### Defect formation energy and maximum atomic spin moment in a set of point defects in crystals that contain boron

For 7 point defects in crystals that contain boron, the defect formation energy and maximum atomic spin moment given below were calculated with PBEsol using ABINIT.

<table>
<tr><th>crystal</th><th>crystal structure</th><th>defect</th><th>defect formation energy (eV)</th><th>max. spin moment of an atom (μB)</th></tr>
<tr><td>MnB2</td><td>P6/mmm</td><td>Mn vacancy, cell of 23 atoms</td><td>0.5</td><td>2.2</td></tr>
<tr><td>GaBAsP</td><td>R3m</td><td>P vacancy, −1.2% biaxial strain in the (0001) plane, cell of 27 atoms</td><td>1.8</td><td>0.2</td></tr>
<tr><td>GaBP2</td><td>R3m</td><td>P vacancy (next to 3 B and 1 Ga), cell of 27 atoms</td><td>3.5</td><td>0.1</td></tr>
<tr><td>Al2BP3</td><td>I-4m2</td><td>P interstitial, cell of 31 atoms</td><td>0.4</td><td>0.2</td></tr>
<tr><td>BaB2S4</td><td>Cc</td><td>B interstitial, cell of 29 atoms</td><td>2.6</td><td>0.3</td></tr>
<tr><td>BSbO4</td><td>I-4</td><td>Li interstitial, cell of 25 atoms</td><td>−2.7</td><td>0.2</td></tr>
<tr><td>LiBO2</td><td>P2_1/c</td><td>B vacancy, cell of 31 atoms</td><td>10.9</td><td>1.0</td></tr>
</table>

The defect formation energy ranges from −2.7 eV for the Li interstitial in BSbO4 to 10.9 eV for the B vacancy in LiBO2. No clear link between maximum atomic spin moment and defect formation energy can be seen in these values. Each defect energy is for a neutral defect, with the pure elements as the source and sink of atoms.